Crystals of space group Imm2 and their effective hole mass, band gap and effective electron mass

Below you'll find 10 crystals of space group Imm2 with their effective hole mass, band gap and effective electron mass. These are calculated values. The method was revTPSS, run in VASP.

| crystal | hole mass (mₑ) | band gap (eV) | electron mass (mₑ) |
|---|---|---|---|
| Cd3TeSeS | 0.2 | 0.68 | 0.080 |
| Zn2CdHg2S5 | 0.3 | 0.70 | 0.096 |
| Zn3TeSeS | 0.3 | 1.34 | 0.127 |
| MgZn2Hg2S5 | 0.3 | 1.14 | 0.143 |
| YAlGaN3 | 0.4 | 1.45 | 0.179 |
| SiGeSn2O8 | 1.4 | 1.67 | 0.223 |
| Al3B2As3P2 | 0.3 | 0.48 | 0.357 |
| Hf2SiGeO8 | 1.7 | 2.41 | 0.384 |
| Zr2SiGeO8 | 1.7 | 2.33 | 0.439 |
| LaScAl2O6 | 1.1 | 3.73 | 1.481 |

LaScAl2O6 comes out with the largest band gap, 3.73 eV. At the other end is Al3B2As3P2, with 0.48 eV. Crystals with a larger effective hole mass mostly have a larger band gap as well. It is a tendency, not a strict rule. Zr2SiGeO8 is one case that doesn't fit. Its effective hole mass of 1.7 mₑ is larger than the 1.1 mₑ of LaScAl2O6. Its band gap of 2.33 eV is smaller than the 3.73 eV of LaScAl2O6.